For 9 point defects in crystals that contain antimony I have computed the distance to the site's neighbours and change in volume per atom with PBEsol, using VASP. The results are collected in the table below.

| crystal | crystal structure | defect | mean distance to neighbours (Å) | change in volume (%) |
|---|---|---|---|---|
| AlIn2SbAs2 | P3m1 | Te-doped, −1.6% biaxial strain in the (0001) plane, cell of 24 atoms | 2.8569 | 0.68 |
| Al2In2Sb3P | Pmm2 | 12.5% Sn | 2.8242 | 0.68 |
| Al3BiSbAs | P3m1 | Pb-doped, cell of 24 atoms | 2.8662 | 2.77 |
| Al2SbP | P3m1 | 25% Si | 2.4193 | 0.59 |
| Ga4In2SbAs5 | Cm | 16.7% Mg | 2.5723 | -0.92 |
| Al2GaIn2Sb5 | Cm | 16.7% Hg | 2.7652 | -0.44 |
| In3SbAsP | Pm | 8.33% Cd | 2.6217 | -0.57 |
| Al3Ga2Sb2As3 | R3m | Si-doped, cell of 30 atoms | 2.4614 | 0.03 |
| SrZrPd2Sb2 | R3m | 12.5% Au | 2.8645 | 1.14 |

Of the crystals in the table, Pb-doped Al3BiSbAs has the largest distance to the site's neighbours, 2.8662 Å, and Al2SbP with 25% Si the smallest, 2.4193 Å. Looking down the table, I see that the crystals with a larger distance to the site's neighbours mostly show a larger change in volume per atom too. A counterexample: In3SbAsP with 8.33% Cd (distance to the site's neighbours 2.6217 Å, change in volume per atom -0.57 %) and Al2SbP with 25% Si (distance to the site's neighbours 2.4193 Å, change in volume per atom 0.59 %). The distance to the site's neighbours of In3SbAsP with 8.33% Cd is larger, yet its change in volume per atom is smaller.